# Table: net spin moment per atom and work function, films that contain manganese

Calculated net spin moment per atom and work function for 15 films that contain manganese (LDA, CP2K). Before these runs the structures were relaxed with a different method, PBE.

\begin{tabular}{lrrrr}
\hline
crystal & crystal structure & film & net moment per atom (μB) & work function (eV) \\
\hline
CsMn2P2(101) & I4/mmm & 3.7 Å & 1.35 & 3.72 \\
CaMnBi2(100) & P4/nmm & 9.1 Å & 0.85 & 3.99 \\
Mn2CoSi(110) & F-43m & 4.0 Å & 2.06 & 3.96 \\
MnBi(11-20) & NiAs type & 8.6 Å & 1.84 & 4.39 \\
Mn3Sn(0001) & P6\_3/mmc & 6.5 Å & 2.59 & 4.23 \\
MnO(001) & rock salt & 13.3 Å & 2.44 & 2.82 \\
MnFeNi2(100) & I-4m2 & 3.6 Å & 2.16 & 3.73 \\
MnNi3(111) & Cu3Au type & 6.2 Å & 1.41 & 4.88 \\
CaMnSi(100) & P4/nmm & 3.9 Å & 1.12 & 2.52 \\
Mn2FeGe(100) & Ama2 & 4.2 Å & 2.26 & 4.17 \\
MnFeB8(110) & P2/m & 7.5 Å & 0.04 & 5.24 \\
Mn2FeSn(100) & Ama2 & 4.3 Å & 2.41 & 4.43 \\
MnNi(110) & P4/mmm & 10.2 Å & 2.22 & 4.37 \\
Mn2Al5(100) & P4/mbm & 13.2 Å & 0.68 & 4.14 \\
MnNiP(010) & Pnma & 5.2 Å & 1.14 & 4.59 \\
\hline
\end{tabular}

In this table the net spin moment per atom and the work function show no clear relation. For MnO(001) and Mn2FeSn(100) the net spin moment per atom is almost equal (2.44 μB, 2.41 μB), while the work function is 2.82 eV for the first and 4.43 eV for the second. Of all entries, MnFeB8(110) shows the largest work function (5.24 eV) and CaMnSi(100) the smallest (2.52 eV).